Calculated Drude plasma energy, density and product of resistivity and mean free path of crystals of space group P4/mmm

Calculations with PBEsol, run in VASP, supplied the Drude plasma energy, density and product of resistivity and mean free path of the 11 crystals of space group P4/mmm collected in the table below.

| crystal | Drude plasma energy (eV) | density (g/cm³) | resistivity × mean free path (×10⁻¹⁶ Ω m²) |
|---|---|---|---|
| CuSn3 | 9.216 | 7.9 | 7.705 |
| NiCu2Ru | 4.677 | 10.1 | 7.123 |
| CoAuSn4 | 5.030 | 9.3 | 14.377 |
| Co2RuMo | 5.104 | 10.9 | 8.568 |
| NbAl2Ru3 | 4.912 | 8.9 | 12.818 |
| Co2SiGe | 5.060 | 8.1 | 10.060 |
| MgTaPt2 | 5.771 | 15.8 | 11.778 |
| NbIr | 7.934 | 15.2 | 5.730 |
| Nb3W | 8.319 | 11.3 | 5.080 |
| TiTaC2 | 6.252 | 10.0 | 9.379 |
| AlRh2W | 5.271 | 12.6 | 13.830 |

No consistent relation between the Drude plasma energy and the density emerges from these values.